The ionisation energy, band gap, electron affinity and surface energy of films with (11-20) faces

We calculated the ionisation energy, band gap, electron affinity and surface energy of 11 films with (11-20) faces with PBE, using GPAW, and collect the results here.

| crystal | crystal structure | film | ionisation energy (eV) | band gap (eV) | electron affinity (eV) | surface energy (J/m²) |
|---|---|---|---|---|---|---|
| TiSiC2(11-20) | P3m1 | 6.5 Å | 4.175 | 0.79 | 3.387 | 1.9 |
| Li2NbSbO6(11-20) | R-3 | 5.2 Å | 6.447 | 2.36 | 4.086 | 0.8 |
| AlInP2(11-20) | R3m | 12.1 Å | 5.352 | 1.34 | 4.008 | 0.7 |
| CdSiN2(11-20) | R3m | 7.9 Å | 5.139 | 0.50 | 4.644 | 0.3 |
| GaSb(11-20) | wurtzite | 4.4 Å | 5.107 | 1.35 | 3.756 | 0.3 |
| MgTe(11-20) | wurtzite | 11.5 Å | 5.852 | 2.62 | 3.232 | 0.3 |
| CsRbF2(11-20) | R-3m | 8.4 Å | 5.200 | 4.29 | 0.912 | 0.3 |
| Zn4TeSe2S(11-20) | P3m1 | 8.2 Å | 5.580 | 1.88 | 3.696 | 0.2 |
| CsKBr2(11-20) | R-3m | 9.9 Å | 5.453 | 3.79 | 1.659 | 0.2 |
| GeTe(11-20) | R3m | 4.2 Å | 4.603 | 0.53 | 4.069 | 0.2 |
| SnPbTe2(11-20) | R-3m | 4.6 Å | 4.599 | 0.91 | 3.688 | 0.2 |

Crystals with a larger band gap mostly have a smaller electron affinity, though the trend is not strict. The trend does not hold for Li2NbSbO6(11-20) and TiSiC2(11-20). With 2.36 eV against 0.79 eV, Li2NbSbO6(11-20) has the larger band gap, and still its electron affinity, at 4.086 eV, is larger than that of TiSiC2(11-20), at 3.387 eV.